**Density and volume per atom of crystals of space group Pmn2_1**

Listed below are 18 crystals of space group Pmn2_1. Their density and volume per atom were calculated in UPET with PET-MAD-S 1.6. The mean atomic mass is not a calculated result. It follows from the formula.

```
crystal     density (g/cm³)  mean atomic mass (u)  volume per atom (Å³)
Mg3AlBS6               2.34                    28                 19.53
Li3PO4                 2.51                    14                  9.56
Ca2Cl3F                2.66                    34                 21.39
Li3AsO4                3.21                    20                 10.33
GaAlP2                 3.22                    40                 20.44
MgAl2InSi2             3.69                    42                 18.70
Ga2AsCl                3.89                    62                 26.68
CrCS                   4.80                    32                 11.08
LiBiPCl                4.87                    71                 24.06
In2SbP                 5.30                    96                 29.95
TiWO5                  5.65                    45                 13.08
ScVGaAs                6.09                    60                 16.41
Zr2AlSb                6.49                    83                 21.19
Nb2VN3                 7.59                    46                 10.17
NiRuSiSn               8.21                    77                 15.50
TiTaSiGe               8.57                    82                 15.97
GaNiPdAs               8.66                    77                 14.85
NiPtSi2                9.46                    77                 13.60
```

Of all entries, NiPtSi2 has the highest density and Mg3AlBS6 the lowest density, with 9.46 g/cm³ and 2.34 g/cm³. Mostly, a crystal with a higher density also has a higher mean atomic mass.

Against the trend, Nb2VN3 has a higher density than In2SbP, 7.59 g/cm³ against 5.30 g/cm³, while its mean atomic mass of 46 u is lower than the 96 u of In2SbP. In2SbP is less dense than Nb2VN3 despite its heavier atoms, because they take up more room: 29.95 Å³ per atom against 10.17 Å³.